Here I collect 11 crystals of three elements and give their static permittivity and refractive index, each calculated with PBEsol using VASP 6.6.1.

| crystal | structure | static relative permittivity | long-wavelength refractive index |
|---|---|---|---|
| CeHfO4 | P4/mmm | 39.77 | 2.6 |
| MgMoN2 | P6_3/mmc | 15.35 | 3.4 |
| SiSn3O8 | P2 | 13.80 | 2.1 |
| Na3GaO3 | C2/m | 12.35 | 1.7 |
| Ca2AsBr | P3m1 | 9.65 | 2.3 |
| Al4InN5 | R3m | 9.48 | 2.3 |
| CdSO4 | Pmn2_1 | 8.76 | 1.8 |
| Na2BrCl | R-3m | 6.25 | 1.7 |
| Na2SO4 | Fddd | 5.73 | 1.5 |
| LiClO4 | P4_2/nmc | 5.55 | 1.5 |
| NaAsF6 | Fm-3m | 3.44 | 1.3 |

As a tendency, the refractive index and the static permittivity rise together in this table. The tendency does not hold for Al4InN5 and Na3GaO3. The refractive index of Al4InN5 is 2.3 and that of Na3GaO3 is 1.7, but the static permittivity of Al4InN5, 9.48, is lower than the 12.35 of Na3GaO3. The mean refractive index is 1.6 for the 4 crystals that contain sodium and 2.3 for all other crystals here.